We consider 11 films that contain tantalum. Their surface energy and mean nearest-neighbour distance were calculated at the PET-OMAD-S level with UPET and are listed in the table.

| crystal | crystal structure | film | surface energy (J/m²) | mean nearest-neighbour distance (Å) |
|---|---|---|---|---|
| TaNbSb2(100) | Imm2 | 5.5 Å | 1.788 | 2.7997 |
| TaNbMo2(110) | Heusler | 9.0 Å | 2.787 | 2.6997 |
| Ta4InTe4Se4(001) | F-43m | 16.5 Å | 0.325 | 2.6018 |
| TaWMo2(110) | Heusler | 4.5 Å | 2.998 | 2.5719 |
| TaCu(10-10) | R-3m | 4.8 Å | 1.964 | 2.5525 |
| Ta5WC6(010) | Cmmm | 20.1 Å | 1.501 | 2.1642 |
| TaNbC2(11-20) | R-3m | 7.9 Å | 3.353 | 2.1360 |
| ZrTa4C5(010) | Immm | 4.5 Å | 1.783 | 2.1280 |
| Ta5NbC3N3(010) | Amm2 | 4.5 Å | 3.360 | 1.9923 |
| TaWN2(11-20) | P3m1 | 7.6 Å | 1.490 | 1.9773 |
| TaMoN2(11-20) | P3m1 | 6.1 Å | 1.298 | 1.9678 |

Within this table, the mean nearest-neighbour distance and the surface energy show no clear relation.